### Volume per atom, band gap and effective hole mass of crystals that contain cadmium

For 6 crystals that contain cadmium, the volume per atom, band gap and effective hole mass were calculated with PBE+D3(BJ), using GPAW. The values are given in the table below.

| crystal | structure | volume per atom (Å³) | band gap (eV) | hole mass (mₑ) |
|---|---|---|---|---|
| CdI2 | P6_3mc | 35.401 | 2.18 | 0.72 |
| CdPb2I6 | P3m1 | 39.408 | 1.92 | 0.83 |
| CdHgBr4 | P-4m2 | 33.132 | 1.76 | 0.77 |
| CdH2O2 | P-3m1 | 9.970 | 1.69 | 1.17 |
| ZnCdAsPS6 | P1 | 20.974 | 1.69 | 0.86 |
| BeCd2SeS2 | P3m1 | 22.084 | 1.00 | 0.37 |

The smallest volume per atom is obtained for CdH2O2, with 9.970 Å³, and the largest for CdPb2I6, with 39.408 Å³. For most entries, a larger band gap is accompanied by a larger volume per atom. CdH2O2 and BeCd2SeS2 run against this tendency. Although CdH2O2 has the larger band gap (1.69 eV, compared with 1.00 eV for BeCd2SeS2), its volume per atom of 9.970 Å³ is smaller than the 22.084 Å³ of BeCd2SeS2.